We calculated the mean nearest-neighbour distance, surface energy, ionisation energy and minimum direct gap for 10 films that contain cadmium and collected the results in the table below. The method was LDA, and the program was the unnamed code.

```
crystal             crystal structure    film  mean nearest-neighbour distance (Å)  surface energy (J/m²)  ionisation energy (eV)  minimum direct gap (eV)
MgCdS2(11-20)                    P3m1   4.0 Å                                2.368                   0.53                     6.6                      2.8
ZnCdSe2(11-20)                   P3m1   6.1 Å                                2.419                   0.42                     6.0                      1.9
Be2Cd2HgTe5(11-20)                R3m   6.4 Å                                2.555                   0.31                     5.4                      1.5
ScInCdO4(11-20)                   R3m   5.1 Å                                2.019                   1.31                     5.7                      1.5
ZnCd2Te2Se(010)                  Imm2   4.3 Å                                2.559                   0.35                     5.3                      1.4
ZnCdTeSe(11-20)                   R3m   8.4 Å                                2.494                   0.27                     5.6                      1.4
Zn2CdHg2Te5(010)                   Cm   6.6 Å                                2.637                   0.34                     5.2                      1.2
Cd2HgSeS2(010)                     Cm   8.3 Å                                2.466                   0.42                     5.9                      1.1
CdPbTe2(11-20)                   R-3m   8.7 Å                                2.836                   0.38                     4.9                      0.9
CdO(10-10)                   wurtzite  12.4 Å                                2.111                   0.96                     5.9                      0.2
```

Of all the crystals, MgCdS2(11-20) had the highest ionisation energy (6.6 eV), while CdPbTe2(11-20) had the lowest (4.9 eV). The mean nearest-neighbour distance and the ionisation energy tended to move in opposite directions. Crystals whose mean nearest-neighbour distance was larger mostly had an ionisation energy that was lower. The trend did not hold for every pair. ZnCdSe2(11-20) had the larger mean nearest-neighbour distance (2.419 Å against 2.019 Å), yet its ionisation energy (6.0 eV) was higher than that of ScInCdO4(11-20) (5.7 eV).